**Crystals of space group P4_2/mmc: density and volume per atom**

For each of 6 crystals of space group P4_2/mmc, density and volume per atom are given. These were obtained with WC, run in SIESTA 5.4.2.

| crystal | density (g/cm³) | volume per atom (Å³) |
|---|---|---|
| CsRbSCl6 | 3.10 | 27.58 |
| PtS | 10.20 | 18.49 |
| NiO | 6.48 | 9.57 |
| TiH | 4.19 | 9.68 |
| PtTe | 10.12 | 26.48 |
| CuO | 6.15 | 10.74 |

The highest density is found for PtS (10.20 g/cm³), the lowest for CsRbSCl6 (3.10 g/cm³). Knowing the volume per atom of a crystal here says little about its density. The mean atomic mass in u, divided by the volume per atom in Å³, gives the density once multiplied by 1.6605 to convert to g/cm³.